The table below collects the calculated mean nearest-neighbour distance, density of states near the Fermi level and work function of 7 films that contain titanium, obtained with PBE in CP2K.

```
crystal           crystal structure                    film  mean nearest-neighbour distance (Å)  DOS within 0.2 eV of the Fermi level (states/eV per atom)  work function (eV)
Ti2AlIr2Si3(010)                  –  9 Å, Al at the surface                                2.415                                                        0.8                4.24
TiVSi4(010)                    Amm2                   5.2 Å                                2.473                                                        0.7                4.57
TiAlCo2(110)                      –  8 Å, Ti at the surface                                2.437                                                        0.9                4.48
TiV2W(110)                  Heusler                   4.3 Å                                2.490                                                        1.7                4.38
Ti2Al3WSi3(100)                   –  8 Å, Al at the surface                                2.624                                                        0.3                3.49
TiAl2(010)                     Cmmm                  12.1 Å                                2.729                                                        0.5                4.22
Ti2WSi6(100)                      –  8 Å, Si at the surface                                2.512                                                        0.5                4.27
```

Across the table, the mean nearest-neighbour distance is largest for TiAl2(010) (2.729 Å) and smallest for Ti2AlIr2Si3(010) (2.415 Å). A higher density of states near the Fermi level is, for the most part, accompanied by a smaller mean nearest-neighbour distance. One exception is TiV2W(110): its density of states near the Fermi level is higher than that of Ti2AlIr2Si3(010) (1.7 states/eV per atom against 0.8 states/eV per atom), yet its mean nearest-neighbour distance, 2.490 Å, is larger than that of Ti2AlIr2Si3(010), 2.415 Å.